## Computed volume per atom and density for crystals of four elements

What follows is a table of 16 crystals of four elements with their volume per atom and density, each value calculated with PBEsol in VASP 6.6.1.

```
crystal              volume per atom (Å³)  density (g/cm³)
Ba2CuB6O12 (R-3)                   11.285             4.17
Ba2NbSnSe6 (P4/mmm)                28.061             5.68
Zr2GeSnO8 (Amm2)                   11.023             6.30
TiTa2NbAl8 (Imm2)                  15.771             6.30
Ge2Bi2Te3S2 (Cm)                   28.441             6.55
BaHfFe2O6 (R3)                     12.074             7.20
Li2TaOsSe6 (R3)                    19.691             7.24
La2AuPdSi4 (Amm2)                  19.740             7.29
Ba2InBiO6 (P4/mmm)                 15.146             7.61
Zn3GaNi3Sb (Amm2)                  13.495             8.67
Zr2InCuAu (Cmmm)                   18.798             9.85
ZnAlPdPt (Fmmm)                    13.987            11.69
TiTaWN3 (P-6)                      10.603            11.87
FeNiHgPb (P4mm)                    16.611            13.05
Ta5MoC3N3 (P3m1)                   10.552            14.15
MnFePd3Pt3 (P2/m)                  14.261            14.78
```

I looked for a link between the density and the volume per atom, but within this table there is none that stands out. Dividing the mean atomic mass by the volume per atom gives the density, and with u and Å³ as units, one multiplies by 1.6605 to express it in g/cm³. Of all the crystals in the table, Ge2Bi2Te3S2 has the largest volume per atom, at 28.441 Å³, while Ta5MoC3N3 has the smallest, at 10.552 Å³.